The table below gives the formation energy and maximum zone-centre phonon frequency without LO shift for 13 crystals of space group P4/mmm. All values were obtained from SevenNet-0 calculations carried out in SevenNet 0.13.0.

| crystal | formation energy (eV/atom) | max. phonon at Γ, no LO shift (cm⁻¹) |
|---|---|---|
| LiZr2SbO6 | -2.295 | 763.4 |
| Ba2TiTaO6 | -3.057 | 472.4 |
| Ca2ZrHfO6 | -3.186 | 815.6 |
| BaNaZr2O6 | -2.797 | 686.2 |
| SrCaCd2O4 | -1.761 | 543.3 |
| Au4BrCl3 | 0.170 | 179.7 |
| In2TeSe | -0.345 | 102.8 |
| CdSnS2 | -0.436 | 113.3 |
| Sr3HfTi2O9 | -3.241 | 760.1 |
| AgHgO | 0.016 | 413.7 |
| TaNbPb2O6 | -2.018 | 530.1 |
| GaInSb2 | 0.069 | 95.2 |
| HfGeSO2 | -1.713 | 539.2 |

The formation energy ranges from -3.241 eV/atom for Sr3HfTi2O9 to 0.170 eV/atom for Au4BrCl3. In general, the formation energy decreases as the maximum zone-centre phonon frequency without LO shift increases, so that a higher maximum zone-centre phonon frequency without LO shift mostly goes with a lower formation energy. Comparing SrCaCd2O4 and Ba2TiTaO6 shows a deviation from this behaviour, since SrCaCd2O4 combines a higher maximum zone-centre phonon frequency without LO shift (543.3 cm⁻¹ against 472.4 cm⁻¹) with a formation energy that is higher (-1.761 eV/atom against -3.057 eV/atom). The mean formation energy is -2.228 eV/atom among the 9 crystals that contain oxygen and -0.135 eV/atom among the remaining ones.